Maximum atomic spin moment and change in volume per atom of point defects in crystals that contain sodium

Table of maximum atomic spin moment and change in volume per atom for 9 point defects in crystals that contain sodium. The calculations were done in GPAW with r2SCAN.

<table>
<tr><th>crystal</th><th>crystal structure</th><th>defect</th><th>max. spin moment of an atom (μB)</th><th>change in volume (%)</th></tr>
<tr><td>Cs2NaYF6</td><td>Fm-3m</td><td>8.33% S</td><td>0.463</td><td>9.14</td></tr>
<tr><td>NaHF2</td><td>R-3m</td><td>Pb-doped, cell of 32 atoms</td><td>0.209</td><td>8.84</td></tr>
<tr><td>Na3P</td><td>P6_3/mmc</td><td>Si-doped, cell of 24 atoms</td><td>0.174</td><td>2.79</td></tr>
<tr><td>NaNO2</td><td>Imm2</td><td>25% C</td><td>0.196</td><td>0.99</td></tr>
<tr><td>NaCrS2</td><td>R-3m</td><td>12.5% P</td><td>2.854</td><td>0.71</td></tr>
<tr><td>KNaLi2Se2</td><td>P4mm</td><td>25% P, +1% biaxial strain in the (001) plane</td><td>0.268</td><td>0.52</td></tr>
<tr><td>NaI</td><td>rock salt</td><td>25% Te</td><td>0.337</td><td>−0.47</td></tr>
<tr><td>NaAlTeS</td><td>Pmm2</td><td>As-doped, cell of 32 atoms</td><td>0.251</td><td>−1.72</td></tr>
<tr><td>NaBiF4</td><td>R-3m</td><td>Zn-doped, cell of 24 atoms</td><td>0.072</td><td>−6.03</td></tr>
</table>

Sorting by maximum atomic spin moment leaves the change in volume per atom column without any clear trend. Cs2NaYF6 with 8.33% S comes out with the largest change in volume per atom, 9.14 %. The smallest change in volume per atom belongs to Zn-doped NaBiF4, at −6.03 %.